We calculated the maximum zone-centre phonon frequency without LO shift and minimum optical phonon frequency of 8 crystals of space group Pmn2_1 with PBEsol, using VASP 6.6.1, and the results are listed below.

```
crystal,"max. phonon at Γ, no LO shift (cm⁻¹)",min. optical phonon at Γ (cm⁻¹)
ScHO2,2640.50,156.6
LiAgH2,1303.91,60.1
PbSO4,1062.63,30.9
B2PN,996.31,201.7
ScVAlAs,384.66,100.4
LiCuI2,322.34,29.5
Ti2CoAuGe2,294.82,64.1
FeSbI,263.28,108.9
```

B2PN comes out on top in minimum optical phonon frequency, at 201.7 cm⁻¹, while LiCuI2 sits at the bottom with 29.5 cm⁻¹. Knowing the minimum optical phonon frequency of one of these crystals tells you little about its maximum zone-centre phonon frequency without LO shift.